For 7 point defects in crystals that contain carbon, the change in volume per atom and distance to the site's neighbours were calculated with PET-OMat-S, using UPET, and are listed below.

```
crystal      crystal structure                      defect  change in volume (%)  mean distance to neighbours (Å)
Ta4NbVC4                  C2/m                    12.5% Zr                 1.510                            2.257
Ti3Nb3Al2C4              P-3m1                    16.7% Hf                 1.546                            2.293
TaNb3CN3                  P4mm   W-doped, cell of 32 atoms                -0.398                            2.218
Ti2CN                     Cmmm                    6.25% Sn                 2.069                            2.198
CsY2AsC                   P4mm  Si-doped, cell of 30 atoms                 4.813                            2.846
V2AlC                 P6_3/mmc                    12.5% Zn                 0.093                            2.826
VTl2CS                   P-6m2                      25% Pb                 0.185                            3.038
```

Ordering the crystals by distance to the site's neighbours gives no recognisable order in the change in volume per atom.